Scope: 6 crystals of space group R-3m. Quantities: mean nearest-neighbour distance, density of states near the Fermi level, lattice parameter c and Fermi velocity. Method: r2SCAN+D3(BJ)+SOC, run in the unnamed code.

```
crystal  mean nearest-neighbour distance (Å)  DOS within 0.2 eV of the Fermi level (states/eV per atom)    c (Å)  mean Fermi velocity (×10⁵ m/s)
Hf2C                                    2.26                                                        0.6  15.6316                             3.8
Zr2C                                    2.29                                                        0.5  16.0527                             4.0
Ta2C                                    2.17                                                        0.5  14.9147                             3.5
LaZrN2                                  2.37                                                        0.3  17.6348                             7.4
LuZrN2                                  2.30                                                        0.2  16.1020                             8.4
YZrN2                                   2.32                                                        0.2  16.4301                             8.5
```

The Fermi velocity and the density of states near the Fermi level tend to move in opposite directions. Where the Fermi velocity is higher, the density of states near the Fermi level is mostly lower. One exception is Hf2C against Ta2C: Hf2C has the higher Fermi velocity (3.8 ×10⁵ m/s against 3.5 ×10⁵ m/s), yet its density of states near the Fermi level is higher (0.6 states/eV per atom against 0.5 states/eV per atom). The 3 crystals that contain carbon have a mean density of states near the Fermi level of 0.5 states/eV per atom. The others average 0.2 states/eV per atom.